The static permittivity, volume per atom and effective hole mass of crystals that contain selenium

The table lists the static permittivity, volume per atom and effective hole mass of 11 crystals that contain selenium. All values were calculated with PBE in VASP.

| crystal | static relative permittivity | volume per atom (Å³) | hole mass (mₑ) |
|---|---|---|---|
| NbTl3Se4 (I-43m) | 22 | 32.5 | 0.73 |
| Y2SeO2 (P-3m1) | 15 | 17.5 | 0.66 |
| NaYbSe2 (R-3m) | 15 | 25.2 | 0.39 |
| YHSe (P-6m2) | 15 | 16.7 | 0.22 |
| YbSe (rock salt) | 12 | 25.7 | 0.34 |
| MgZn3Se4 (Pmm2) | 10 | 24.4 | 0.28 |
| CaCdSeS (Pmm2) | 8 | 30.6 | 2.15 |
| Mg2Zn2SeS3 (P3m1) | 8 | 22.5 | 0.43 |
| Mg4TeSe3 (P-43m) | 8 | 28.7 | 0.48 |
| NbCu3Se4 (P-43m) | 7 | 23.5 | 0.65 |
| NbAg3Se4 (P-43m) | 6 | 30.6 | 0.67 |

No clear link between the effective hole mass and the static permittivity can be seen here.

PBE usually gives volumes slightly larger than measured. Densities are therefore slightly too low.